Below are 11 crystals that contain aluminium. Their minimum direct gaps come from HSE06 calculations run in VASP. These values rest on structures relaxed earlier with PBE+D3(BJ). Unlike the other columns, the mean atomic mass comes from the formula, not from the calculations. Whether every crystal listed here can actually be made is not something these calculations tell us. Some are known only on paper.

\begin{tabular}{lrrr}
\hline
crystal & structure & mean atomic mass (u) & minimum direct gap (eV) \\
\hline
AlB5As6 & P-6m2 & 44.21 & 1.0 \\
Al2Tl2Se3S & P3m1 & 91.46 & 1.4 \\
Al2PN & P-6m2 & 24.74 & 1.5 \\
Zn2Al2S5 & P-3m1 & 38.34 & 1.8 \\
AlCuCl2F2 & P4mm & 33.24 & 2.4 \\
HfZnAl2O6 & P-3m1 & 39.38 & 2.8 \\
AlGaBN3 & P6\_3mc & 24.92 & 2.8 \\
AlCuCl4 & Cmmm & 38.72 & 3.0 \\
AlBN2 & P-3m1 & 16.45 & 3.5 \\
ScAl2N3 & P-3m1 & 23.49 & 3.8 \\
AlB5N6 & P-62m & 13.76 & 4.7 \\
\hline
\end{tabular}

Sorting by mean atomic mass roughly sorts by minimum direct gap as well, but in the opposite direction. One case against the tendency: AlCuCl4 has a mean atomic mass of 38.72 u and Al2PN one of 24.74 u, but the minimum direct gap of AlCuCl4 (3.0 eV) is larger than that of Al2PN (1.5 eV). HfZnAl2O6 and Zn2Al2S5 also go against the trend. HfZnAl2O6 has the higher mean atomic mass (39.38 u against 38.34 u), yet its minimum direct gap is larger (2.8 eV against 1.8 eV). Split by whether they contain nitrogen, the crystals give mean minimum direct gaps of 3.3 eV (the 5 that do) and 2.1 eV (the rest). The minimum direct gap is largest for AlB5N6 (4.7 eV) and smallest for AlB5As6 (1.0 eV).